**Crystals of space group I4/mmm: density and volume per atom**

The table lists the density and volume per atom of 8 crystals of space group I4/mmm, calculated with PBE in VASP. Unlike the other columns, the mean atomic mass follows directly from the formula.

```
crystal    density (g/cm³)  volume per atom (Å³)  mean atomic mass (u)
Na3ScI4F2              2.4                 44.74                  66.0
BaCaAs                 4.2                 33.03                  84.1
CoNi4Si10              4.8                 13.26                  38.3
Co2NiSi6               4.9                 12.92                  38.3
Co4PdSi10              5.1                 13.43                  41.5
Na2HgO2                5.7                 16.24                  55.7
YCo2B2                 6.4                 11.84                  45.7
WMo4                  11.6                 16.25                 113.5
```

- The largest volume per atom is found for Na3ScI4F2 and the smallest for YCo2B2, with 44.74 Å³ and 11.84 Å³.
- The mean atomic mass and the volume per atom mostly rise together across the table.
- Compared with CoNi4Si10, YCo2B2 has the higher mean atomic mass (45.7 u against 38.3 u) and still the smaller volume per atom (11.84 Å³ against 13.26 Å³).